Lattice parameter a and basal-plane phonon-limited electron mobility at 300 K for crystals of space group R3m

Below are the lattice parameter a and basal-plane phonon-limited electron mobility at 300 K of 7 crystals of space group R3m. These were computed, not measured. We used PBEsol as run in Quantum ESPRESSO. The mobility also draws on other calculations: HSE06 bands from VASP, and GGA electron–phonon couplings from Quantum ESPRESSO.

```
crystal	a (Å)	basal-plane phonon-limited electron mobility at 300 K (cm²/(V s))
ZnBeTeSe	3.9765	826.9
InBSbP	3.8989	260.4
AlBAs2	3.6724	353.1
GaBP2	3.5079	451.3
AlBP2	3.5046	392.8
ScGaIn2N4	3.1927	1011.5
AlBN2	2.8461	218.8
```

ScGaIn2N4 had the highest basal-plane phonon-limited electron mobility at 300 K in the table, 1011.5 cm²/(V s). AlBN2 had the lowest, 218.8 cm²/(V s). Lattice parameter a and basal-plane phonon-limited electron mobility at 300 K showed no clear relation in this table. Down one group, the basal-plane phonon-limited electron mobility at 300 K showed no steady trend: AlBN2 218.8 cm²/(V s), AlBP2 392.8 cm²/(V s), AlBAs2 353.1 cm²/(V s).